The table below lists the minimum direct gaps of 10 crystals of space group C2, as calculated with PBEsol in Quantum ESPRESSO. Structural relaxation was carried out earlier with PBE, and the relaxed structures served as input for these calculations. While the other values are calculated, the mean atomic mass is simply obtained from the chemical formula.

| crystal | mean atomic mass (u) | minimum direct gap (eV) |
|---|---|---|
| Si3Ge3N8 | 30 | 2.809 |
| MgSi2SnO7 | 28 | 3.236 |
| Ca2WMoO8 | 41 | 3.275 |
| Si2SnO6 | 30 | 3.371 |
| Na4ZrCO6 | 24 | 3.527 |
| Li2TaNbO6 | 38 | 3.903 |
| NaLiTaNbO6 | 40 | 3.924 |
| Hf3GeO8 | 61 | 4.511 |
| Si3GeO8 | 24 | 4.639 |
| Si2CO6 | 18 | 6.147 |

The values for minimum direct gap and mean atomic mass appear unrelated in this table. Calculations of this kind do not show whether all of these crystals can be made, and some of them exist only on paper.